For 8 crystals of three elements I calculated the volume per atom, density and density of states near the Fermi level with PBEsol, using GPAW 26.7.0, and collected the results below. Mean atomic mass comes from the formula alone, not from the calculations.

```
crystal             mean atomic mass (u)  volume per atom (Å³)  density (g/cm³)  DOS within 0.2 eV of the Fermi level (states/eV per atom)
ZnGaCu (Pmmm)                       66.2                 15.67              7.0                                                       0.29
Fe2NiPt5 (I4/mmm)                  143.2                 13.87             17.1                                                       1.05
InNiSi (I4mm)                       67.2                 15.62              7.1                                                       0.53
Zr3TiSi4 (Pm)                       54.2                 16.64              5.4                                                       0.28
TaIr2Mo (P4/mmm)                   165.3                 15.05             18.2                                                       0.70
Mn3Zn5Ag2 (P4/mmm)                  70.7                 13.71              8.6                                                       0.53
TaMo3N4 (P-3m1)                     65.6                  9.99             10.9                                                       0.37
InAgAu2 (Pmm2)                     154.2                 18.08             14.2                                                       0.26
```

As a rule, though with exceptions, the density of states near the Fermi level is lower where the volume per atom is larger. TaIr2Mo and TaMo3N4 go against this. TaIr2Mo has the larger volume per atom of the two (15.05 Å³ against 9.99 Å³), yet its density of states near the Fermi level is higher: 0.70 states/eV per atom against 0.37 states/eV per atom. Fe2NiPt5 and Mn3Zn5Ag2 have nearly the same volume per atom (13.87 Å³ and 13.71 Å³) but clearly different values of density of states near the Fermi level: 1.05 states/eV per atom and 0.53 states/eV per atom. Fe2NiPt5 has the highest density of states near the Fermi level in the table at 1.05 states/eV per atom, and InAgAu2 the lowest at 0.26 states/eV per atom.